### Crystals that contain scandium: effective hole mass and band gap

For 8 crystals that contain scandium, the effective hole mass and band gap were calculated with PBE using CP2K. The results are collected in the following table. Unlike the other columns, the mean atomic mass is not obtained from the calculations but from the composition.

```
crystal            hole mass (mₑ)  band gap (eV)  mean atomic mass (u)
Sc3V3N8 (P-6)                1.26            0.6                 28.55
Sc3AlGaN5 (Imm2)             0.44            0.9                 30.16
Sc2Al3BiO9 (Cmmm)            0.96            1.8                 34.92
ScAl2BiO6 (P-3m1)            1.18            2.0                 40.39
Sc3GaB2N6 (Cm)               1.28            2.4                 25.85
LaScO3 (P-3m1)               4.38            3.0                 46.37
ScAl3N4 (P-43m)              2.05            3.3                 22.74
CaSc2TiO6 (R3)               2.00            3.4                 27.39
```

A larger effective hole mass generally goes together with a larger band gap in this table. Comparing Sc3V3N8 with Sc2Al3BiO9 gives a counterexample. The effective hole mass is larger for Sc3V3N8 (1.26 mₑ against 0.96 mₑ), while the band gap is smaller (0.6 eV against 1.8 eV).

Measured band gaps are generally larger than those obtained with PBE.